### The substitution energy and distance to the site's neighbours of point defects in crystals that contain magnesium

For 14 point defects in crystals that contain magnesium, the substitution energy and distance to the site's neighbours were calculated with PET-OMat-S using UPET 0.3.1, and the results are collected in the following table.

```json
[
  {"crystal": "MgTa2O6", "crystal structure": "P4_2/mnm", "defect": "Ir-doped, cell of 36 atoms", "substitution energy (eV)": 8.416, "mean distance to neighbours (Å)": 1.99},
  {"crystal": "MgPbSe2", "crystal structure": "R-3m", "defect": "Ag-doped, cell of 28 atoms", "substitution energy (eV)": 2.376, "mean distance to neighbours (Å)": 2.89},
  {"crystal": "Sr5Mg", "crystal structure": "R32", "defect": "Hf-doped, cell of 24 atoms", "substitution energy (eV)": 2.297, "mean distance to neighbours (Å)": 3.75},
  {"crystal": "Mg4TeS3", "crystal structure": "Pm", "defect": "Sb-doped, cell of 32 atoms", "substitution energy (eV)": 2.021, "mean distance to neighbours (Å)": 2.78},
  {"crystal": "MgPd5P", "crystal structure": "P4/mmm", "defect": "Cu-doped, cell of 28 atoms", "substitution energy (eV)": 1.912, "mean distance to neighbours (Å)": 2.79},
  {"crystal": "MgTe", "crystal structure": "wurtzite", "defect": "Sb-doped, cell of 36 atoms", "substitution energy (eV)": 1.779, "mean distance to neighbours (Å)": 2.74},
  {"crystal": "MgSiP2", "crystal structure": "I-42d", "defect": "Ag-doped, cell of 40 atoms", "substitution energy (eV)": 1.542, "mean distance to neighbours (Å)": 2.52},
  {"crystal": "MgZnO2", "crystal structure": "Amm2", "defect": "Ga-doped, cell of 24 atoms", "substitution energy (eV)": 1.033, "mean distance to neighbours (Å)": 2.10},
  {"crystal": "MgSi", "crystal structure": "P-1", "defect": "Zn-doped, cell of 36 atoms", "substitution energy (eV)": 0.737, "mean distance to neighbours (Å)": 2.79},
  {"crystal": "MgS", "crystal structure": "NiAs type", "defect": "Li-doped, cell of 36 atoms", "substitution energy (eV)": 0.275, "mean distance to neighbours (Å)": 2.62},
  {"crystal": "Mg6InAg", "crystal structure": "P4/mmm", "defect": "Li-doped, cell of 32 atoms", "substitution energy (eV)": -0.329, "mean distance to neighbours (Å)": 3.14},
  {"crystal": "Li3Mg3Ag2", "crystal structure": "Amm2", "defect": "Sn-doped, cell of 32 atoms", "substitution energy (eV)": -0.467, "mean distance to neighbours (Å)": 3.01},
  {"crystal": "MgSe", "crystal structure": "zinc blende", "defect": "Ca-doped, cell of 54 atoms", "substitution energy (eV)": -0.806, "mean distance to neighbours (Å)": 2.79},
  {"crystal": "MgCu2", "crystal structure": "cubic Laves", "defect": "Pt-doped, cell of 24 atoms", "substitution energy (eV)": -1.176, "mean distance to neighbours (Å)": 2.58}
]
```

The distance to the site's neighbours ranges from 1.99 Å for Ir-doped MgTa2O6 to 3.75 Å for Hf-doped Sr5Mg. No clear relation between the distance to the site's neighbours and the substitution energy is apparent in this table.